**Crystals of space group I-4m2: calculated density and volume per atom**

The density and volume per atom shown here for 13 crystals of space group I-4m2 were not measured but calculated, with r2SCAN as implemented in the unnamed code. The mean atomic mass required no calculation of the crystal and was obtained from the formula alone.

```
crystal     density (g/cm³)  volume per atom (Å³)  mean atomic mass (u)
Ti2SiSnO8             4.752                 10.79                    31
Ca2CrWO8              4.286                 14.34                    37
FeSbO4                5.415                 12.35                    40
CsKOs4O12             7.233                 14.35                    62
InP                   4.694                 25.79                    73
La3Ta2N3O4            8.660                 14.14                    74
AlCuAg2               8.412                 15.11                    77
Cd5TeSe2S2            5.301                 28.56                    91
In2CuAsTe2            5.803                 29.73                   104
ScPbSe2I              5.124                 34.81                   107
LaGeSn                6.653                 27.48                   110
GaIn4Sb5              5.567                 33.94                   114
GeBi2Te4              7.065                 33.61                   143
```

A tendency was apparent for the volume per atom to be larger in crystals whose mean atomic mass was higher. This did not hold for La3Ta2N3O4 and CsKOs4O12. The mean atomic mass of La3Ta2N3O4, 74 u, exceeded that of CsKOs4O12, 62 u, but the volume per atom of La3Ta2N3O4 was smaller, at 14.14 Å³ against 14.35 Å³. Among these crystals, Ti2SiSnO8 had the smallest volume per atom (10.79 Å³) and ScPbSe2I the largest (34.81 Å³). The crystals InP and La3Ta2N3O4 had nearly the same mean atomic mass (73 u and 74 u) but clearly different values of volume per atom (25.79 Å³ and 14.14 Å³).